Calculated Poisson's ratio, Young's modulus and volume per atom of crystals that contain zinc

The table below gives Poisson's ratio, Young's modulus and volume per atom for 12 crystals that contain zinc. All values were obtained from SevenNet-l3i5 calculations carried out in SevenNet. It should be kept in mind that these calculations do not establish whether every crystal listed can be made. Some exist only on paper.

```
crystal              Poisson's ratio  Young's modulus (GPa)  volume per atom (Å³)
ZnPd6BBi (P-6)                  0.45                   42.3                  15.3
ZnCdO2 (P-4m2)                  0.39                   72.5                  14.6
CaZn4CdO6 (Cm)                  0.39                   74.3                  14.0
SrZnPt (Ima2)                   0.37                   46.2                  22.6
Zn2CdHg3Se6 (P3m1)              0.36                   38.8                  28.3
MgZn2Se3 (I-4m2)                0.34                   47.4                  24.8
ZnSiO3 (C2/m)                   0.34                  162.7                   9.8
Zn4TeSe2S (I-42m)               0.33                   57.4                  24.1
MgZn4O5 (R-3m)                  0.33                  168.4                  10.1
MgZnO2 (R-3m)                   0.32                  174.3                   9.9
Li2ZnGeSe2S2 (Fmm2)             0.32                   42.4                  22.0
MgZn3Se4 (Pm-3m)                0.30                   82.5                  19.8
```

The highest Young's modulus in the table belongs to MgZnO2 (174.3 GPa), and the lowest to Zn2CdHg3Se6 (38.8 GPa). The volume per atom and the Young's modulus broadly move in opposite directions: a larger volume per atom usually goes with a lower Young's modulus.

Compared with ZnPd6BBi, Zn4TeSe2S has a larger volume per atom (24.1 Å³ versus 15.3 Å³) but a Young's modulus that is higher (57.4 GPa versus 42.3 GPa), contrary to the general tendency. The tendency likewise fails for MgZn2Se3 and Li2ZnGeSe2S2. At 24.8 Å³, the volume per atom of MgZn2Se3 is larger than the 22.0 Å³ of Li2ZnGeSe2S2, while its Young's modulus, at 47.4 GPa, is higher than that of Li2ZnGeSe2S2 (42.4 GPa). The 5 crystals that contain oxygen have a mean Young's modulus of 130.4 GPa, the others one of 51.0 GPa.